# Table of bulk modulus, volume per atom and Young's modulus for crystals that contain aluminium

Here are 9 crystals that contain aluminium with their bulk modulus, volume per atom and Young's modulus. Every value comes from a PET-OMat-S calculation run in UPET 0.3.1.

```
crystal     structure  bulk modulus (GPa)  volume per atom (Å³)  Young's modulus (GPa)
Al3InAs2P2         Pm                68.8                 23.45                  97.99
Al3CoRh4         P3m1               175.7                 13.76                 227.12
Ti2AlFeO6         R-3               145.0                 10.71                 133.46
Sc3AlInN5        C2/c               197.3                 11.23                 308.87
YAlGa2N4           Pm               144.8                 12.99                 172.22
TiNb2Al8         C2/m               118.4                 16.19                 196.70
Al2GaAsP2        Imm2                74.3                 21.75                 111.62
Al2GaIn2N5       Imm2               151.1                 12.84                 216.80
YAlIn2N4         Cmmm               170.8                 12.26                 216.47
```

There is a clear tendency here for a higher bulk modulus to come with a smaller volume per atom. The trend does not hold for Al3CoRh4 and Ti2AlFeO6. With 175.7 GPa against 145.0 GPa, Al3CoRh4 is the one whose bulk modulus is higher, but its volume per atom is larger (13.76 Å³ against 10.71 Å³).

On average, the volume per atom is 12.33 Å³ for the 4 crystals that contain nitrogen and 17.17 Å³ for the others. No crystal in the table exceeds the volume per atom of Al3InAs2P2, at 23.45 Å³, and none falls below that of Ti2AlFeO6, at 10.71 Å³.